## Table of ionisation energy and electron affinity for films with (100) faces that contain sulfur

The table below collects the ionisation energy and electron affinity for 7 films with (100) faces that contain sulfur. Every value comes from an r2SCAN calculation carried out in VASP 6.6.1. The crystal structures used here had already been relaxed with PBE before these calculations were run.

| crystal | crystal structure | film | ionisation energy (eV) | electron affinity (eV) |
|---|---|---|---|---|
| Li3PS4(100) | I-42m | 14.0 Å | 6.0 | 3.7 |
| MgBe2Pb2S5(100) | C2/m | 19.3 Å | 5.6 | 4.8 |
| Sn2SeS(100) | Pmn2_1 | 8.2 Å | 5.3 | 4.1 |
| NaBiS2(100) | Fdd2 | 10.2 Å | 5.1 | 3.9 |
| CoSbS(100) | Pmn2_1 | 3.6 Å | 5.0 | 4.6 |
| Pb5SeS4(100) | Immm | 8.6 Å | 4.8 | 3.4 |
| RuGeS(100) | Pmn2_1 | 7.4 Å | 4.6 | 4.5 |

No clear trend connects the electron affinity with the ionisation energy here. Of all entries, Li3PS4(100) has the highest ionisation energy, at 6.0 eV, while RuGeS(100) has the lowest ionisation energy, at 4.6 eV.